For 18 crystals that contain vanadium I have put together the density and mean nearest-neighbour distance below. None of these numbers are measured. They come from PBEsol calculations run in VASP. Only the mean atomic mass is not a calculated value here. It is taken from the formula of each crystal.

| crystal | density (g/cm³) | mean atomic mass (u) | mean nearest-neighbour distance (Å) |
|---|---|---|---|
| VAlO4 (I4_1/a) | 4.005 | 23.7 | 1.7545 |
| LiLaV2O7 (I-4m2) | 4.656 | 32.7 | 1.9017 |
| VMoN2 (P-6m2) | 7.924 | 43.7 | 2.0915 |
| V2WMoSi8 (Cmm2) | 6.474 | 50.5 | 2.5499 |
| LuV2BiO8 (I-4) | 7.131 | 51.2 | 1.8332 |
| TiTaVC3 (P3m1) | 8.828 | 52.6 | 2.1331 |
| V2MnGa2Ni3 (Pn-3m) | 8.412 | 59.0 | 2.4739 |
| VGaCo2 (Heusler) | 8.633 | 59.6 | 2.4607 |
| Sc2V2NiAg (P4/mmm) | 6.232 | 59.7 | 2.6962 |
| ScVGaAs (Pmn2_1) | 6.195 | 60.1 | 2.5565 |
| VBiO3 (R3m) | 8.353 | 61.6 | 1.9995 |
| V3Mo (Fm-3m) | 7.648 | 62.2 | 2.5983 |
| TaVN2 (Amm2) | 11.247 | 65.0 | 2.1136 |
| Ti2Ta4NbVB8 (C2/m) | 9.512 | 65.6 | 2.2322 |
| Ta2NbVC4 (Pmm2) | 10.937 | 69.2 | 2.1658 |
| HfVNi2 (P4/mmm) | 10.621 | 86.7 | 2.5314 |
| V2CrAu (P4/mmm) | 10.784 | 87.7 | 2.5374 |
| LuZrTaV (Pmm2) | 10.608 | 124.5 | 2.8645 |

The density ranges from 4.005 g/cm³ for VAlO4 up to 11.247 g/cm³ for TaVN2. As a rough guide, the crystals whose density is higher are mostly also the ones whose mean atomic mass is higher.

The tendency does not hold for VMoN2 and ScVGaAs. Although VMoN2 has a higher density (7.924 g/cm³ against 6.195 g/cm³), its mean atomic mass (43.7 u) is lower than that of ScVGaAs (60.1 u). Although the atoms of ScVGaAs are heavier than those of VMoN2, ScVGaAs is less dense. Each atom takes up more room, 16.1 Å³ against 9.2 Å³, and because density is mean atomic mass divided by volume per atom, that difference outweighs the larger mass. Likewise, TiTaVC3 has a higher density than V3Mo (8.828 g/cm³ and 7.648 g/cm³), but the mean atomic mass of TiTaVC3 is lower than that of V3Mo, with 52.6 u against 62.2 u. You might expect the crystal with heavier atoms to be denser, but V3Mo is the less dense one. Its atoms occupy 13.5 Å³ each, compared with 9.9 Å³ in TiTaVC3. As density is mean atomic mass divided by volume per atom, the larger volume is what tips the balance.